The following 7 crystals of space group R-3 are shown with band gap and mean nearest-neighbour distance. The calculations used RPBE and were run in VASP.

| crystal | band gap (eV) | mean nearest-neighbour distance (Å) |
|---|---|---|
| Si3C | 0.0 | 1.86 |
| Si3Ge | 0.0 | 2.39 |
| C | 3.4 | 1.50 |
| MgGeO3 | 3.4 | 1.95 |
| AlGaO3 | 3.6 | 1.91 |
| YAlO3 | 4.9 | 2.00 |
| Al2O3 | 5.6 | 1.88 |

- No clear link between mean nearest-neighbour distance and band gap appears in these data.
- Si3C and Al2O3 nearly match in mean nearest-neighbour distance, at 1.86 Å and 1.88 Å. They differ clearly in band gap, at 0.0 eV and 5.6 eV.
- The mean band gap is 4.4 eV for the 4 crystals that contain oxygen and 1.1 eV for the rest.